For 10 phosphorus-doped crystals that contain oxygen, the gap between filled and empty levels and maximum atomic spin moment were calculated with LDA using CP2K, and the results are collected in the table below. All structures were first relaxed with HSE06 and then used unchanged in the calculations.

```
crystal    crystal structure                     defect  gap between filled and empty levels (eV)  max. spin moment of an atom (μB)
Ti4Bi2O11               C2/m  P-doped, cell of 34 atoms                                     0.097                              0.34
AlAgO2                Pna2_1  P-doped, cell of 32 atoms                                     0.093                              0.43
YGaO3                 P6_3cm  P-doped, cell of 30 atoms                                     0.238                              0.57
YVO4                  I4_1/a  P-doped, cell of 24 atoms                                     0.276                              0.66
LaVO4                 P2_1/c  P-doped, cell of 24 atoms                                     0.328                              0.67
CaMoO4                I4_1/a  P-doped, cell of 24 atoms                                     0.374                              0.68
Al2O3                   C2/m  P-doped, cell of 60 atoms                                     0.290                              0.68
Mg2V2O7                 C2/m  P-doped, cell of 33 atoms                                     0.329                              0.77
Sc2Ge2O7                C2/m  P-doped, cell of 33 atoms                                     0.590                              0.82
TiBi2O5               Cmc2_1  P-doped, cell of 32 atoms                                     0.322                              0.84
```

At 0.590 eV, the gap between filled and empty levels of P-doped Sc2Ge2O7 is the largest in the set. At the other end, P-doped AlAgO2 has a gap between filled and empty levels of 0.093 eV. There is a broad tendency for a larger maximum atomic spin moment to go with a larger gap between filled and empty levels. Compare P-doped TiBi2O5 with P-doped CaMoO4: the former has the larger maximum atomic spin moment, at 0.84 μB against 0.68 μB, but its gap between filled and empty levels of 0.322 eV is smaller than the 0.374 eV of P-doped CaMoO4.